For 10 point defects in crystals that contain indium the table gives distance to the site's neighbours and change in volume per atom, each value calculated at the r2SCAN level with the unnamed plane-wave code.

| crystal | crystal structure | defect | mean distance to neighbours (Å) | change in volume (%) |
|---|---|---|---|---|
| AgInTe2 | I-42d | I-doped, cell of 32 atoms | 3.06 | 1.732 |
| InHg | R-3m | 12.5% Si, +2.4% biaxial strain in the (0001) plane | 2.86 | −2.986 |
| In7SbAs6 | I-4m2 | 14.3% Sn | 2.75 | 2.035 |
| InCdSbS | R3m | Ag-doped, cell of 28 atoms | 2.69 | −1.286 |
| InMo3Te3 | P6_3/m | 16.7% Se | 2.67 | −1.797 |
| In5Sb2P3 | Imm2 | As-doped, cell of 30 atoms | 2.65 | 0.721 |
| AlGa2In2As5 | R3m | Cd-doped, cell of 40 atoms | 2.61 | 0.845 |
| Ga3InAs4 | Amm2 | Hg-doped, cell of 32 atoms | 2.58 | −0.229 |
| CuInS2 | I-42d | 25% Pt | 2.38 | 1.279 |
| AlIn3N4 | P-43m | Ge-doped, cell of 32 atoms | 1.90 | 0.892 |

As far as this table goes, the change in volume per atom and the distance to the site's neighbours have no clear connection. I-doped AgInTe2 comes out with the largest distance to the site's neighbours in the table, 3.06 Å, while Ge-doped AlIn3N4 has the smallest, 1.90 Å.